Computed mean nearest-neighbour distance and maximum atomic spin moment of crystals that contain titanium

We run VASP with PBE+D3(BJ) on 17 crystals that contain titanium and report their calculated mean nearest-neighbour distance and maximum atomic spin moment in the table.

```
crystal            mean nearest-neighbour distance (Å)  max. spin moment of an atom (μB)
TiVTe4 (P2/m)                                     2.71                              1.25
Ti2I3Br3 (Pm)                                     2.64                              0.13
TiReTe2S2 (P-6m2)                                 2.57                              0.39
TiBr3 (R-3)                                       2.57                              0.85
TiBr3 (P6_3/mcm)                                  2.56                              0.22
Ti2I3Cl3 (Amm2)                                   2.55                              0.14
Ti2I2BrCl3 (Pm)                                   2.51                              0.07
TiReSe2S2 (P-6m2)                                 2.47                              0.35
Ti2Br3Cl3 (Cm)                                    2.45                              0.84
TiVSe2S2 (P3m1)                                   2.43                              0.81
TiCl3 (P-31m)                                     2.41                              0.83
TiCl3 (R-3)                                       2.41                              0.83
TiVSeS3 (P3m1)                                    2.40                              0.75
TiCl3 (P6_3/mcm)                                  2.40                              0.14
TiRhCl6 (C2)                                      2.34                              0.42
TiPSe3 (R-3)                                      2.33                              0.76
TiPS3 (R-3)                                       2.14                              0.50
```

Across the table, the mean nearest-neighbour distance gives no clear guide to the maximum atomic spin moment. The table places TiVTe4 at the top in maximum atomic spin moment, with 1.25 μB, and Ti2I2BrCl3 at the bottom, with 0.07 μB.